Crystals that contain iron: maximum atomic spin moments

For 21 crystals that contain iron, we calculated the maximum atomic spin moments with WC, using SIESTA 5.4.2. The results are collected in the table that follows. The crystal structures used here had been relaxed beforehand with a different method, PBEsol. The mean atomic mass was not computed in the calculations but derived from the formula.

\begin{tabular}{lrrr}
\hline
crystal & structure & max. spin moment of an atom (μB) & mean atomic mass (u) \\
\hline
Fe2Ni3Pt & P4/mmm & 2.734 & 80.47 \\
ScFe2RuO6 & R3 & 3.566 & 35.37 \\
Fe3Si & Pm-3n & 2.184 & 48.91 \\
Fe2SiSn & P-6m2 & 1.230 & 64.62 \\
Fe2RuBiO6 & R3 & 3.609 & 51.77 \\
MnFeNi9Pd & Amm2 & 3.074 & 62.12 \\
Fe4Ni & Fmmm & 2.431 & 56.41 \\
LaFeO3 & cubic perovskite & 2.570 & 48.55 \\
FeBi2 & I4/mcm & 2.571 & 157.93 \\
Fe2CoPt2 & I4mm & 2.807 & 112.16 \\
MnFe3Pt2 & P4/mmm & 3.037 & 102.11 \\
GaFe2O4 & Imma & 3.632 & 35.06 \\
Fe2CuO4 & spinel & 1.351 & 34.18 \\
FePdPt2 & P4/mmm & 3.253 & 138.11 \\
MnAlFe2 & Heusler & 2.246 & 48.40 \\
FeCoNi2 & Pmm2 & 2.830 & 58.04 \\
Mn2Fe2Ni3Pt & Amm2 & 3.090 & 74.09 \\
FeWN2 & P6\_3/mmc & 2.698 & 66.92 \\
Fe3Pt & Cu3Au type & 2.683 & 90.65 \\
FeNi6Pt & P4/mmm & 2.893 & 75.39 \\
AlFeCo2 & Heusler & 2.693 & 50.17 \\
\hline
\end{tabular}

Knowing the mean atomic mass of a crystal here tells us little about its maximum atomic spin moment. The maximum atomic spin moment ranges from 1.230 μB for Fe2SiSn up to 3.632 μB for GaFe2O4.